# Calculated effective electron mass, density and lattice parameter a for crystals of space group P6_3

The table lists the effective electron mass, density and lattice parameter a of 7 crystals of space group P6_3, all calculated with PBE in Quantum ESPRESSO 7.5.

```
crystal,electron mass (mₑ),density (g/cm³),a (Å)
NaLiSO4,0.61,2.220,5.07
LiAgSO4,0.62,3.711,5.06
SiGeO4,0.55,2.681,5.13
LiIO3,0.90,4.318,5.53
AgIO3,1.18,5.206,6.02
SiSbAsO7,0.50,3.870,5.03
RbLiSO4,0.57,2.843,5.33
```

The effective electron mass and the lattice parameter a tend to move together. Where the effective electron mass is larger, the lattice parameter a is mostly larger too. LiAgSO4 and SiGeO4 go against this tendency. LiAgSO4 has the larger effective electron mass (0.62 mₑ against 0.55 mₑ), yet its lattice parameter a, 5.06 Å, is smaller than that of SiGeO4, 5.13 Å.